Density, lattice parameter a and Fermi velocity across crystals of the NiAs type

This table holds calculated values of the density, lattice parameter a and Fermi velocity for 16 crystals of the NiAs type. The calculations were done in CP2K at the PBE level.

| crystal | density (g/cm³) | a (Å) | mean Fermi velocity (×10⁵ m/s) |
|---|---|---|---|
| NiSe | 7.3 | 3.71 | 3.87 |
| FeS | 5.9 | 3.34 | 2.66 |
| ZnTe | 6.5 | 4.11 | 4.99 |
| MnAs | 6.4 | 3.74 | 4.46 |
| TiSe | 6.1 | 3.44 | 2.30 |
| CoSi | 5.8 | 3.38 | 5.24 |
| InAs | 6.5 | 4.03 | 7.46 |
| BiAs | 8.4 | 4.17 | 7.12 |
| GaP | 4.8 | 3.63 | 7.24 |
| BP | 3.4 | 3.07 | 10.54 |
| TaAs | 12.1 | 3.38 | 3.68 |
| LiAu | 8.9 | 4.02 | 8.26 |
| CdAu | 11.1 | 4.41 | 11.29 |
| VS | 5.2 | 3.17 | 3.52 |
| PtSn | 12.3 | 4.22 | 9.18 |
| CrP | 5.6 | 3.09 | 3.34 |

Crystals with a higher density mostly have a larger lattice parameter a as well, although this is a tendency rather than a strict rule. Compare TaAs with ZnTe. Although the density of TaAs (12.1 g/cm³) is higher than that of ZnTe (6.5 g/cm³), the lattice parameter a of TaAs (3.38 Å) is smaller than that of ZnTe (4.11 Å). CdAu has the largest lattice parameter a of the table, 4.41 Å. At the other end is BP, with 3.07 Å.